# Calculated longitudinal speed of sound and shear modulus of crystals that contain ruthenium

This table gives the longitudinal speed of sound and shear modulus for 10 crystals that contain ruthenium. The values come from calculations with PBEsol, done in VASP 6.6.1.

| crystal | longitudinal speed of sound (km/s) | shear modulus (GPa) |
|---|---|---|
| Al8Ru3Os (Immm) | 7.14 | 134.65 |
| Al4RuOs (C2/m) | 6.86 | 140.90 |
| Al4Ni3Ru (Im-3m) | 6.66 | 79.87 |
| Al3Cu2Ru (P4/mmm) | 6.41 | 85.53 |
| ZrAl2Ru3 (P-3m1) | 6.28 | 95.95 |
| NbRuMo2 (P4/mmm) | 6.11 | 94.31 |
| HfNiRuSi2 (I-4m2) | 5.98 | 95.74 |
| LaYRu4Si4 (Cmmm) | 5.93 | 80.65 |
| TiPtRuSi2 (I-4m2) | 5.75 | 70.05 |
| YRu2Ge2 (I4/mmm) | 5.26 | 61.92 |

The longitudinal speed of sound ranges from 5.26 km/s for YRu2Ge2 to 7.14 km/s for Al8Ru3Os. As a tendency, the longitudinal speed of sound is higher in crystals whose shear modulus is higher. This does not hold for every pair. The tendency fails for HfNiRuSi2 and Al4Ni3Ru. Of the two, HfNiRuSi2 has the higher shear modulus, with 95.74 GPa against 79.87 GPa. But the longitudinal speed of sound of HfNiRuSi2 is lower: 5.98 km/s against 6.66 km/s. The longitudinal speed of sound averages 6.67 km/s over the 5 crystals that contain aluminium. Over the rest it averages 5.81 km/s.